# Point defects in crystals that contain silicon: calculated density of states near the Fermi level and distance to the site's neighbours

The table gives the density of states near the Fermi level and distance to the site's neighbours of 10 point defects in crystals that contain silicon, all of which I computed at the PBEsol level using the unnamed plane-wave code.

```
crystal	crystal structure	defect	DOS within 0.4 eV of the Fermi level (states/eV per atom)	mean distance to neighbours (Å)
Zr2Mo2SiC3	P6_3mc	8.33% Sc	0.372	2.29
Co2NiSi6	I4/mmm	Ge-doped, cell of 36 atoms	0.239	2.35
Pd2Pt2SiGe	Cm	Ni-doped, cell of 36 atoms	0.396	2.49
CuRh2Si	Heusler	Ru-doped, cell of 32 atoms	0.547	2.51
Pd2Si	P-62m	16.7% Ge	0.223	2.63
Ta3NiSi4	Pm	25% As	0.471	2.63
TiNiSi2	Pmmm	Hf-doped, cell of 32 atoms	0.500	2.69
PtSi	Pnma	25% Zr	0.474	2.77
Ti2SiGe	Pmmm	25% Ga	0.616	2.78
Ti8Si7Ge	C2/m	Sn-doped, cell of 32 atoms	0.601	2.85
```

As a rule, though not without exceptions, the crystals with a larger distance to the site's neighbours are also those whose density of states near the Fermi level is higher. An exception: Pd2Si with 16.7% Ge has a larger distance to the site's neighbours than Ni-doped Pd2Pt2SiGe (2.63 Å against 2.49 Å), yet its density of states near the Fermi level of 0.223 states/eV per atom is lower than the 0.396 states/eV per atom of Ni-doped Pd2Pt2SiGe.

The mean density of states near the Fermi level is 0.572 states/eV per atom for the 3 crystals that contain titanium and 0.389 states/eV per atom for those that do not. Of all entries, Ti2SiGe with 25% Ga has the highest density of states near the Fermi level (0.616 states/eV per atom) and Pd2Si with 16.7% Ge the lowest (0.223 states/eV per atom).